**Calculated ionisation energy and electron affinity for films with (110) faces that contain sulfur**

This brief collects calculated values of ionisation energy and electron affinity for 7 films with (110) faces that contain sulfur. All calculations were done with PBE in GPAW 26.7.0. The crystal structures had been relaxed with PBEsol before these calculations.

```
crystal	crystal structure	film	ionisation energy (eV)	electron affinity (eV)
PtSnS4(110)	Imma	10.2 Å	5.74	5.2
Hg5Te3S2(110)	–	12 Å, S at the surface	5.18	5.1
MgCdS2(110)	P4/mmm	15.9 Å	4.80	4.5
SrSnS2(110)	–	8 Å, Sn at the surface	5.18	4.2
KBiS2(110)	P4/mmm	17.8 Å	4.32	4.2
Sn7Se5S2(110)	C2/m	8.1 Å	4.72	4.1
Pb2SeS(110)	P4/mmm	9.0 Å	4.16	3.5
```

Crystals with a higher ionisation energy tend to have a larger electron affinity as well. One exception is SrSnS2(110). Its ionisation energy of 5.18 eV is higher than the 4.80 eV of MgCdS2(110), but its electron affinity, 4.2 eV, is smaller than that of MgCdS2(110), 4.5 eV. Among these crystals, PtSnS4(110) has the highest ionisation energy (5.74 eV) and Pb2SeS(110) the lowest (4.16 eV). The 3 crystals that contain tin have a mean ionisation energy of 5.21 eV, while the others have a mean of 4.62 eV.